We used VASP with PBE to calculate the band gap, birefringence and electronic permittivity of 15 crystals of three elements, and the table summarizes what came out. The geometries used here come from earlier relaxations with PBEsol. The mean atomic mass needs no calculation, as it follows from the formula alone.

```
crystal                   band gap (eV)  birefringence, extraordinary less ordinary index  mean atomic mass (u)  electronic relative permittivity
KMgF3 (cubic perovskite)           7.31                                             0.000                  24.1                              2.07
SrCaF4 (P4/nmm)                    7.12                                             0.003                  33.9                              2.28
BaSrF4 (P4/nmm)                    6.82                                             0.002                  50.2                              2.33
Na4BrCl3 (Pm-3m)                   4.87                                             0.000                  34.8                              2.60
Na2BrCl (P4/mmm)                   4.61                                            -0.003                  40.3                              2.69
NaLiCl2 (P4/mmm)                   5.65                                             0.000                  25.2                              2.71
Na4Br3Cl (Pm-3m)                   4.41                                             0.000                  45.9                              2.79
K2PdH4 (I4/mmm)                    2.72                                            -0.060                  26.9                              2.88
Cs2BrCl (P4/mmm)                   4.88                                             0.003                  95.3                              3.02
Na2PdH4 (I4/mmm)                   2.24                                            -0.029                  22.3                              3.54
AlBN2 (P-4m2)                      3.06                                             0.006                  16.5                              4.81
AlBN2 (P3m1)                       4.18                                             0.001                  16.5                              4.89
MgGeN2 (R-3m)                      2.47                                            -0.197                  31.2                              6.12
TaCu3S4 (P-43m)                    1.93                                             0.000                  62.5                              6.34
TaCu3Te4 (P-43m)                   1.06                                             0.000                 110.2                             10.03
```

On the whole, crystals with a larger band gap tend to have a lower electronic permittivity, although the trend is not without exceptions. NaLiCl2 and Na4BrCl3 run against this tendency. Although the band gap of NaLiCl2 is larger, 5.65 eV as against 4.87 eV, its electronic permittivity (2.71) is higher than that of Na4BrCl3 (2.60). The highest electronic permittivity in the table belongs to TaCu3Te4, at 10.03, while KMgF3 has the lowest, at 2.07. The 3 crystals that contain fluorine have a mean electronic permittivity of 2.23, compared with 4.37 for the others.